**Computed density of states near the Fermi level and lattice parameter b across crystals of space group C222**

We ran PBE calculations in CP2K for 10 crystals of space group C222, and the table shows the resulting density of states near the Fermi level and lattice parameter b.

```
crystal	DOS within 0.2 eV of the Fermi level (states/eV per atom)	b (Å)
Cd3Te2Se	0.011	7.7359
Al4Ni2W3	0.758	8.1165
AuPdSn8	0.435	11.9116
Ta2MoSi6	0.307	8.2749
WGe2O6	0.194	11.9057
Ti2Al4W3	0.776	8.4302
TiNb2Si6	0.258	8.3053
Ta2CrSi6	0.396	8.2268
Al4Pt2W3	0.724	8.4282
Zr2WGe6	0.294	8.8658
```

Knowing the lattice parameter b of a crystal here tells you little about its density of states near the Fermi level. The density of states near the Fermi level spans from 0.011 states/eV per atom for Cd3Te2Se up to 0.776 states/eV per atom for Ti2Al4W3.